## On the longitudinal speed of sound and maximum zone-centre phonon frequency without LO shift of elemental crystals

The table below collects the longitudinal speed of sound and maximum zone-centre phonon frequency without LO shift of 10 elemental crystals, all of them calculated with Tersoff in LAMMPS 22 Jul 2025.

```
crystal,structure,longitudinal speed of sound (km/s),"max. phonon at Γ, no LO shift (cm⁻¹)"
Ge,P4_32_12,3.4,291.7
Ge,Ia-3,4.6,300.1
Ge,Cmcm,4.7,318.7
Ge,P6_3/mmc,5.4,329.9
Ge,diamond,5.4,330.0
Ge,I4/mmm,5.0,364.2
Si,Ia-3,7.7,516.5
Si,R-3,7.5,516.6
Si,Cmcm,7.9,558.5
Si,I4/mmm,8.0,583.0
```

The longitudinal speeds of sound range from 3.4 km/s for Ge (P4_32_12) up to 8.0 km/s for Si (I4/mmm). The maximum zone-centre phonon frequency without LO shift and the longitudinal speed of sound tend to go together: where the maximum zone-centre phonon frequency without LO shift is higher, the longitudinal speed of sound is mostly higher as well. A departure from this tendency is seen for Ge (I4/mmm) and Ge (P6_3/mmc). Of the two, Ge (I4/mmm) has the higher maximum zone-centre phonon frequency without LO shift, 364.2 cm⁻¹ compared with 329.9 cm⁻¹, whereas its longitudinal speed of sound, 5.0 km/s, is lower than the 5.4 km/s of Ge (P6_3/mmc). The 4 crystals that contain silicon have a mean longitudinal speed of sound of 7.8 km/s, whereas the others average 4.8 km/s.